**Calculated lattice parameter a and density of crystals of space group Fm-3m that contain tungsten**

This section reports lattice parameter a and density of 6 crystals of space group Fm-3m that contain tungsten, computed with vdW-DF-cx in SIESTA. The column of mean atomic mass is included for reference and is determined by composition alone.

| crystal | a (Å) | mean atomic mass (u) | density (g/cm³) |
|---|---|---|---|
| Rb2WCl6 | 9.820 | 63 | 4.0 |
| Ba2MnWO6 | 8.195 | 61 | 7.4 |
| Sr2CaWO6 | 8.247 | 50 | 5.9 |
| Ag3W | 6.416 | 127 | 12.8 |
| AgW3 | 6.369 | 165 | 17.0 |
| RbW2O6 | 7.797 | 61 | 7.7 |

Rb2WCl6 has the largest lattice parameter a in this set (9.820 Å). The smallest value is that of AgW3 (6.369 Å). In this set the density and the lattice parameter a rank the crystals in opposite sequences, with no exceptions.